# A table of maximum shift of a host atom, density of states near the Fermi level and defect formation energy for point defects in crystals that contain sulfur

This table shows the maximum shift of a host atom, density of states near the Fermi level and defect formation energy of 10 point defects in crystals that contain sulfur. None of the values is measured: all were calculated in the unnamed plane-wave code with r2SCAN.

```
crystal     crystal structure                                               defect  max. shift of a host atom (Å)  DOS within 0.4 eV of the Fermi level (states/eV per atom)  defect formation energy (eV)
NiS                 NiAs type                     N interstitial, cell of 37 atoms                           0.72                                                        0.7                         2.285
LaS                 rock salt                     H interstitial, cell of 33 atoms                           0.16                                                        0.5                        -0.097
MgNi4S8                  R-3m           Ni vacancy (site 2 of 2), cell of 25 atoms                           0.12                                                        0.5                         2.201
Nb3S4                  P6_3/m            S vacancy (6-fold site), cell of 27 atoms                           0.07                                                        0.5                         3.591
ReMoTe2S2                Imm2  S vacancy (next to 1 Mo and 2 Re), cell of 23 atoms                           0.10                                                        0.4                         3.967
Ti2SeS                   Imm2                          S vacancy, cell of 31 atoms                           0.07                                                        0.4                         4.891
Cu6SeS5                  P3m1            S vacancy (site 1 of 5), cell of 35 atoms                           0.55                                                        0.4                         1.708
Zr5S8                    R-3m            S vacancy (4-fold site), cell of 25 atoms                           0.08                                                        0.4                         1.033
Sn4TeSe2S5                 Cm     Se-on-S antisite (site 3 of 4), cell of 24 atoms                           0.02                                                        0.1                         0.190
CuAsS                    Pnma                          S vacancy, cell of 23 atoms                           0.49                                                        0.1                         2.025
```

For these crystals the density of states near the Fermi level does not follow the defect formation energy in any clear way. Among the crystals in the table, the S vacancy in Ti2SeS has the highest defect formation energy (4.891 eV), and the H interstitial in LaS has the lowest defect formation energy (-0.097 eV). Here we consider neutral defects only, and the energies assume that atoms are exchanged with the pure elements.